## Fermi velocity and density of states near the Fermi level of crystals that contain carbon

Using VASP 6.6.1 with PW91, we computed the Fermi velocity and density of states near the Fermi level of 8 crystals that contain carbon, and the table reports the results.

| crystal | mean Fermi velocity (×10⁵ m/s) | DOS within 0.2 eV of the Fermi level (states/eV per atom) |
|---|---|---|
| SiC (rock salt) | 5.108 | 0.2 |
| Nb2C (CdI2 type) | 2.957 | 0.5 |
| Ta2C (CdI2 type) | 4.392 | 0.2 |
| NbC (rock salt) | 7.779 | 0.4 |
| VWCN (R3m) | 4.324 | 0.5 |
| YC2 (I4/mmm) | 9.125 | 0.3 |
| NbVBC (R3m) | 3.575 | 0.5 |
| Y2C (R-3m) | 2.204 | 0.9 |

Among these crystals, YC2 has the highest Fermi velocity, 9.125 ×10⁵ m/s, and Y2C the lowest, 2.204 ×10⁵ m/s. In general, the density of states near the Fermi level is lower where the Fermi velocity is higher, with some exceptions. An example that departs from the trend is NbC. Its Fermi velocity of 7.779 ×10⁵ m/s lies above the 4.392 ×10⁵ m/s of Ta2C, yet its density of states near the Fermi level is higher: 0.4 states/eV per atom against 0.2 states/eV per atom.